Below are 9 crystals that contain oxygen. Their Debye temperature, electronic permittivity, birefringence and Young's modulus come from PBE calculations carried out in VASP 6.6.1.

```
crystal,elastic Debye temperature (K),electronic relative permittivity,"birefringence, extraordinary less ordinary index",Young's modulus (GPa)
NaNbO3 (R3c),453.26,5.142,-0.09,114.57
LuGaO3 (R3c),405.36,4.496,-0.04,165.17
Na8S3O (Pm-3m),348.37,3.522,0.00,41.53
Sr2HfGeO6 (Fm-3m),543.88,4.308,0.00,251.76
GaBO3 (R-3c),724.09,3.720,-0.12,249.75
SrTiO3 (R3m),489.48,5.883,-0.06,149.11
MgO (zinc blende),608.00,3.030,0.00,126.56
LiCdPO4 (I-4),334.80,2.777,0.02,56.92
ScGaBi2O6 (R3),325.14,6.058,-0.09,110.01
```

Among these crystals, Na8S3O has the lowest Young's modulus, 41.53 GPa, while that of Sr2HfGeO6 is highest, 251.76 GPa. Crystals with a higher Young's modulus mostly have a higher Debye temperature as well. LuGaO3 and MgO go against this tendency: LuGaO3 has the higher Young's modulus (165.17 GPa against 126.56 GPa), yet its Debye temperature, 405.36 K, is lower than that of MgO, 608.00 K.